## Crystals of space group Pnma compared by volume per atom and density

I calculated the volume per atom and density for 10 crystals of space group Pnma with SevenNet-0+D3(BJ), using SevenNet 0.13.0, and put the results in the table below.

```json
[
  {"crystal": "CsPbBr3", "volume per atom (Å³)": 37.56, "density (g/cm³)": 5.13},
  {"crystal": "BaBr2", "volume per atom (Å³)": 34.08, "density (g/cm³)": 4.83},
  {"crystal": "Sb2Te3", "volume per atom (Å³)": 31.59, "density (g/cm³)": 6.58},
  {"crystal": "SbSI", "volume per atom (Å³)": 28.94, "density (g/cm³)": 5.37},
  {"crystal": "Sb2Se3", "volume per atom (Å³)": 26.06, "density (g/cm³)": 6.12},
  {"crystal": "SbSBr", "volume per atom (Å³)": 25.61, "density (g/cm³)": 5.05},
  {"crystal": "SbSCl", "volume per atom (Å³)": 24.02, "density (g/cm³)": 4.36},
  {"crystal": "LaInO3", "volume per atom (Å³)": 14.20, "density (g/cm³)": 7.06},
  {"crystal": "BiF3", "volume per atom (Å³)": 13.40, "density (g/cm³)": 8.24},
  {"crystal": "AsPO4", "volume per atom (Å³)": 12.96, "density (g/cm³)": 3.63}
]
```

There's no clear trend linking the volume per atom to the density among these crystals. Density is the mean atomic mass divided by the volume per atom. With the mass in u and the volume in Å³, multiply by 1.6605 to get g/cm³. CsPbBr3 and SbSBr are practically tied on density (5.13 g/cm³ vs. 5.05 g/cm³), while the volume per atom differs clearly (37.56 Å³ vs. 25.61 Å³).